Below you'll find 9 point defects in crystals that contain tellurium with their distance to the site's neighbours and change in volume per atom. These are calculated values. The method was r2SCAN+D3(BJ), run in GPAW.

\begin{tabular}{lrrrr}
\hline
crystal & crystal structure & defect & mean distance to neighbours (Å) & change in volume (\%) \\
\hline
WTeSe & P6\_3mc & As-doped, cell of 24 atoms & 2.52 & -0.808 \\
Hf2TeSe2S & P3m1 & 25\% Cl & 2.70 & -0.178 \\
MoTe2 & P2\_1/m & 12.5\% Bi & 2.83 & -1.267 \\
Mo4TeSe3S4 & Pm & 25\% Nb & 2.48 & 1.337 \\
Sn4TeS7 & P3m1 & 25\% Al & 2.43 & -6.061 \\
Mo4Te2Se3S3 & P3m1 & 25\% Sb & 2.62 & 6.282 \\
Zn2Cd2TeSe3 & P3m1 & 25\% Al & 2.55 & -1.124 \\
NbWTeSe3 & P3m1 & Bi-doped, cell of 24 atoms & 2.81 & 4.490 \\
Sb6Te8Se & Cm & 12.5\% As & 2.98 & -4.078 \\
\hline
\end{tabular}

The change in volume per atom ranges from −6.061 % for Sn4TeS7 with 25% Al to 6.282 % for Mo4Te2Se3S3 with 25% Sb. Knowing the distance to the site's neighbours of a crystal here tells you little about its change in volume per atom. For the 3 crystals that contain molybdenum, I get a mean change in volume per atom of 2.117 %. The remaining ones give −1.293 %. The distance to the site's neighbours hardly differs between MoTe2 with 12.5% Bi and Bi-doped NbWTeSe3 (2.83 Å and 2.81 Å). The change in volume per atom does: −1.267 % for MoTe2 with 12.5% Bi, 4.490 % for Bi-doped NbWTeSe3.